Maximum zone-centre phonon frequency without LO shift and mean nearest-neighbour distance of crystals of three elements

Below are the maximum zone-centre phonon frequency without LO shift and mean nearest-neighbour distance for 9 crystals of three elements. All values were calculated with r2SCAN using VASP 6.6.1.

```
crystal          structure  max. phonon at Γ, no LO shift (cm⁻¹)  mean nearest-neighbour distance (Å)
BaSnO3    cubic perovskite                                615.72                                2.239
Si4Ge5Sn             I-4m2                                404.28                                2.436
SiSnP2                P3m1                                515.76                                2.337
KLuS2                 R-3m                                286.41                                2.824
BaZrN2                R-3m                                578.71                                2.419
PbSnS2                R-3m                                229.31                                2.932
TaSn2B                P3m1                                463.76                                2.430
BaBe2As2            I4/mmm                                519.26                                2.549
ZrSi3C4               Amm2                                848.67                                1.922
```

Of all the crystals listed, PbSnS2 has the largest mean nearest-neighbour distance (2.932 Å) and ZrSi3C4 the smallest (1.922 Å). In most cases, a crystal with a higher maximum zone-centre phonon frequency without LO shift has a smaller mean nearest-neighbour distance. Compare BaBe2As2 with TaSn2B. The maximum zone-centre phonon frequency without LO shift of BaBe2As2 is higher (519.26 cm⁻¹ against 463.76 cm⁻¹), while its mean nearest-neighbour distance is larger (2.549 Å against 2.430 Å).